# Shear modulus and effective hole mass for a set of crystals that contain fluorine

For 10 crystals that contain fluorine, the shear modulus and effective hole mass were calculated with PBEsol using Quantum ESPRESSO, and the results are collected in the table below.

| crystal | structure | shear modulus (GPa) | hole mass (mₑ) |
|---|---|---|---|
| K3SeF | Pm-3m | 15.9 | 0.794 |
| Li2HF | C2/m | 45.8 | 1.404 |
| BaF2 | fluorite | 26.0 | 3.736 |
| CsHF2 | I4/mcm | 8.4 | 2.564 |
| K4BrF3 | Pm-3m | 13.0 | 1.676 |
| CaF2 | fluorite | 42.2 | 1.900 |
| BaCuSF | P4/nmm | 32.0 | 0.872 |
| K3TeF | Pm-3m | 15.2 | 0.652 |
| Rb4IF3 | Pm-3m | 8.8 | 1.037 |
| Na2YTe2F | Cmmm | 20.2 | 0.638 |

The effective hole mass does not appear to follow the shear modulus in any consistent way across this set of crystals. The largest effective hole mass in the table belongs to BaF2, at 3.736 mₑ, while the smallest is that of Na2YTe2F, at 0.638 mₑ.